# Maximum gap near the Fermi level and distance to the site's neighbours computed for point defects in crystals that contain gallium

Here are 14 point defects in crystals that contain gallium with their maximum gap near the Fermi level and distance to the site's neighbours. The values were calculated with LDA, using Quantum ESPRESSO.

| crystal | crystal structure | defect | max. gap near the Fermi level (eV) | mean distance to neighbours (Å) |
|---|---|---|---|---|
| Ga5As4P | I-4 | In-doped, cell of 30 atoms | 0.66 | 2.5669 |
| AlGa2AsP2 | P3m1 | 12.5% Sn | 0.42 | 2.5517 |
| Ga3InAs4 | P-43m | 25% Si | 0.22 | 2.4253 |
| GaIn2AsP2 | P3m1 | Zn-doped, cell of 24 atoms | 0.46 | 2.4070 |
| GaIn5P6 | Pm | Ge-doped, cell of 24 atoms | 0.29 | 2.3887 |
| MgGa2O4 | spinel | Bi-doped, cell of 28 atoms | 2.15 | 2.1951 |
| GaInN2 | P3m1 | Pb-doped, cell of 36 atoms | 0.23 | 2.1798 |
| GaAlN2 | P3m1 | 25% Sn | 0.89 | 2.1693 |
| Al3GaO6 | R3 | Zr-doped, cell of 40 atoms | 4.72 | 2.1014 |
| Al2GaN3 | P3m1 | 25% Sc | 2.70 | 2.0182 |
| Al5GaN6 | P31m | 20% Zn | 3.40 | 1.9814 |
| Al5Ga3N8 | Cm | Ge-doped, cell of 32 atoms | 3.07 | 1.9515 |
| GaN | Cmc2_1 | 6.25% C, +1.2% biaxial strain in the (11-20) plane | 1.88 | 1.9421 |
| GaAl3N4 | P3m1 | C-doped, cell of 32 atoms | 3.00 | 1.9397 |

- Of the crystals in the table, In-doped Ga5As4P has the largest distance to the site's neighbours (2.5669 Å) and C-doped GaAl3N4 the smallest distance to the site's neighbours (1.9397 Å).
- As a rough guide, the crystals whose distance to the site's neighbours is larger are mostly the ones whose maximum gap near the Fermi level is smaller.
- Compare In-doped Ga5As4P with Pb-doped GaInN2: the distance to the site's neighbours is 2.5669 Å for In-doped Ga5As4P and 2.1798 Å for Pb-doped GaInN2, so In-doped Ga5As4P has the larger distance to the site's neighbours. Even so, its maximum gap near the Fermi level of 0.66 eV is larger than the 0.23 eV of Pb-doped GaInN2.
- The 4 crystals that contain arsenic have a mean distance to the site's neighbours of 2.4877 Å, the others one of 2.0867 Å.
- The distance to the site's neighbours is almost identical for Bi-doped MgGa2O4 and Pb-doped GaInN2, at 2.1951 Å and 2.1798 Å. Their maximum gap near the Fermi level is not: 2.15 eV for Bi-doped MgGa2O4 and 0.23 eV for Pb-doped GaInN2.